### Crystals of space group P3m1: densities of states near the Fermi level

We look at 10 crystals of space group P3m1. Their densities of states near the Fermi level were calculated with PBEsol. The code was VASP. Geometry: relaxed with PBE+D3(BJ) before the calculations shown here. The mean atomic mass is not a calculated result. It follows from the formula.

| crystal | mean atomic mass (u) | DOS within 0.2 eV of the Fermi level (states/eV per atom) |
|---|---|---|
| Ge3SnC4 | 48.1 | 0.23 |
| Zr2VSe3S3 | 62.9 | 0.26 |
| NbSnTe4 | 120.3 | 0.83 |
| VPtSe3S | 85.8 | 0.46 |
| Ge3PbC4 | 59.1 | 0.50 |
| TaSnTe4 | 135.0 | 0.78 |
| RhAsI | 101.6 | 0.49 |
| VSnTe4 | 113.3 | 0.76 |
| ReMoTe2S2 | 100.2 | 0.42 |
| VSn2Se3S3 | 69.1 | 0.25 |

As a rule, a higher mean atomic mass comes with a higher density of states near the Fermi level. The rule is not strict. The tendency does not hold for ReMoTe2S2 and Ge3PbC4. The mean atomic mass is 100.2 u for ReMoTe2S2 and 59.1 u for Ge3PbC4. The density of states near the Fermi level is 0.42 states/eV per atom for ReMoTe2S2 and 0.50 states/eV per atom for Ge3PbC4, so lower for ReMoTe2S2. Consider VSnTe4 0.76 states/eV per atom, NbSnTe4 0.83 states/eV per atom, TaSnTe4 0.78 states/eV per atom. Here the density of states near the Fermi level changes direction along the group.